The table lists work function and density of states near the Fermi level for 16 films with (001) faces, calculated at the LDA level with GPAW. Before these calculations, all structures had been relaxed with PBE.

| crystal | crystal structure | film | work function (eV) | DOS within 0.2 eV of the Fermi level (states/eV per atom) |
|---|---|---|---|---|
| NbPS(001) | Immm | 6.0 Å | 5.424 | 0.49 |
| Ru(001) | – | 10 Å, Ru at the surface | 5.174 | 1.54 |
| VO2(001) | rutile | 7.1 Å | 5.133 | 0.62 |
| W2MoSi6(001) | Immm | 9.7 Å | 5.111 | 0.51 |
| PdSbTe(001) | P2_13 | 13.3 Å | 4.906 | 0.46 |
| ScAg2(001) | I4/mmm | 13.5 Å | 4.760 | 0.79 |
| CdSb4(001) | P2_1/c | 13.6 Å | 4.716 | 0.14 |
| WSi2(001) | I4/mmm | 3.9 Å | 4.645 | 1.14 |
| VC(001) | rock salt | 18.8 Å | 4.635 | 0.57 |
| KFeSe2(001) | C2/c | 10.4 Å | 4.597 | 0.73 |
| Ti3Al2Ga(001) | P2/m | 13.9 Å | 4.573 | 1.11 |
| Ta2NbC3(001) | Immm | 4.8 Å | 4.554 | 0.73 |
| HfC(001) | rock salt | 20.9 Å | 4.461 | 0.12 |
| Al3Cu2Ag(001) | – | 13 Å, Ag at the surface | 4.441 | 0.31 |
| VB(001) | Cmcm | 8.9 Å | 4.308 | 0.47 |
| TiSi2(001) | Fddd | 4.3 Å | 4.200 | 0.80 |

The density of states near the Fermi level ranges from 0.12 states/eV per atom for HfC(001) to 1.54 states/eV per atom for Ru(001). Sorting by density of states near the Fermi level does not bring the work functions into any clear order.